Logged here are 8 point defects in crystals that contain sulfur with their gap between filled and empty levels and maximum shift of a host atom, computed at the PBE+D3(BJ) level using VASP 6.6.1.

| crystal | crystal structure | defect | gap between filled and empty levels (eV) | max. shift of a host atom (Å) |
|---|---|---|---|---|
| MoSeS | P6_3mc | Se-on-S antisite, +1.5% biaxial strain in the (0001) plane, cell of 24 atoms | 0.64 | 0.029 |
| HfS2 | CdI2 type | Cu interstitial, +1.5% biaxial strain in the (0001) plane, cell of 28 atoms | 0.00 | 0.060 |
| ZnCdP2S6 | C2 | P-on-S antisite (site 2 of 3), cell of 30 atoms | 0.00 | 0.126 |
| W4Se7S | P3m1 | Se-on-W antisite (site 1 of 4), cell of 36 atoms | 0.00 | 0.202 |
| Sb6Te8S | C2/m | Sb vacancy (next to 6 Te), cell of 29 atoms | 0.00 | 0.209 |
| PtSnS4 | P2/m | S vacancy (next to 2 Pt and 1 Sn), −2.25% biaxial strain in the (001) plane, cell of 23 atoms | 0.31 | 0.219 |
| NiPS3 | C2/m | S-on-Ni antisite, cell of 30 atoms | 0.05 | 0.563 |
| Sn4Se3S5 | Pm | Se vacancy (site 1 of 3), cell of 23 atoms | 0.15 | 0.623 |

Of the crystals listed, the Se vacancy in Sn4Se3S5 has the largest maximum shift of a host atom, at 0.623 Å, whilst the Se-on-S antisite in MoSeS has the smallest, at 0.029 Å. Sorting by maximum shift of a host atom does not bring the gap between filled and empty levels into any recognisable order here.